## Crystals that contain gallium: calculated bulk modulus and Debye temperature

For 11 crystals that contain gallium, the bulk modulus and Debye temperature were calculated with the unnamed plane-wave code at the r2SCAN level. The results are given in the table. Unlike the other quantities, the mean atomic mass follows from the composition alone and was not obtained from the calculations.

| crystal | mean atomic mass (u) | bulk modulus (GPa) | elastic Debye temperature (K) |
|---|---|---|---|
| GaRu (CsCl type) | 85.40 | 226.2 | 440.2 |
| Al2GaN3 (Cmc2_1) | 27.62 | 206.5 | 812.7 |
| AlGaAsN (P222_1) | 46.41 | 112.2 | 467.3 |
| LaGa3Rh (I4mm) | 90.20 | 92.5 | 255.2 |
| Ga2CdO4 (I-4) | 45.12 | 84.4 | 316.5 |
| MgGaInS4 (R3m) | 48.16 | 73.9 | 268.6 |
| Ga6SbAs5 (P3m1) | 76.23 | 67.0 | 327.3 |
| GaAlSb2 (P3m1) | 85.06 | 54.4 | 280.5 |
| GaInAg2Se4 (I-4) | 89.52 | 54.1 | 186.0 |
| LiGa2 (fluorite) | 48.80 | 41.5 | 157.3 |
| MgGa2Te4 (I-4) | 96.31 | 29.6 | 191.9 |

A higher Debye temperature is, in most cases, accompanied by a higher bulk modulus. Not every pair fits. For Ga6SbAs5 the Debye temperature is 327.3 K and the bulk modulus is 67.0 GPa. For LaGa3Rh they are 255.2 K and 92.5 GPa. The bulk modulus of Ga6SbAs5 is lower, although its Debye temperature is higher. Of all entries, GaRu has the highest bulk modulus and MgGa2Te4 the lowest, with 226.2 GPa and 29.6 GPa respectively.